# Films with (010) faces that contain phosphorus: ionisation energy, minimum direct gap, surface energy and electron affinity

For 9 films with (010) faces that contain phosphorus, we collect here the ionisation energy, minimum direct gap, surface energy and electron affinity as obtained from PBEsol calculations carried out in VASP.

| crystal | crystal structure | film | ionisation energy (eV) | minimum direct gap (eV) | surface energy (J/m²) | electron affinity (eV) |
|---|---|---|---|---|---|---|
| Al4AsP3(010) | Cm | 5.9 Å | 5.528 | 0.296 | 0.993 | 5.2 |
| Al5InP6(010) | Cm | 5.9 Å | 5.652 | 0.461 | 1.027 | 5.2 |
| AlIn2Sb2P(010) | Imm2 | 4.4 Å | 4.580 | 0.590 | 0.469 | 4.0 |
| Al2GaAs2P(010) | Imm2 | 5.9 Å | 5.345 | 0.631 | 0.902 | 5.0 |
| Al2InP3(010) | Imm2 | 5.9 Å | 5.556 | 0.689 | 1.014 | 5.2 |
| Al6SbAsP4(010) | Cm | 17.9 Å | 5.085 | 1.013 | 0.974 | 4.6 |
| Ga4Sb2AsP(010) | Cm | 4.1 Å | 5.066 | 1.492 | 0.498 | 3.8 |
| Ga3SbAsP(010) | Cm | 4.1 Å | 5.166 | 1.549 | 0.535 | 3.8 |
| AlInP2(010) | Pmc2_1 | 20.8 Å | 5.336 | 1.631 | 0.674 | 4.0 |

On the whole, the electron affinity is smaller where the minimum direct gap is larger, although the trend is not strict. Not every pair follows this pattern. Although Al2InP3(010) has a larger minimum direct gap than AlIn2Sb2P(010), 0.689 eV versus 0.590 eV, its electron affinity of 5.2 eV is larger than that of AlIn2Sb2P(010), which is 4.0 eV. The comparison of AlInP2(010) with Ga4Sb2AsP(010) gives a further case of this kind. With a minimum direct gap of 1.631 eV, AlInP2(010) lies above Ga4Sb2AsP(010) at 1.492 eV, and still its electron affinity (4.0 eV) is larger than that of Ga4Sb2AsP(010) (3.8 eV). Of all entries, AlInP2(010) shows the largest minimum direct gap and Al4AsP3(010) the smallest. If we separate the 3 crystals that contain gallium from the rest, their mean minimum direct gap is 1.224 eV, against 0.780 eV for the others.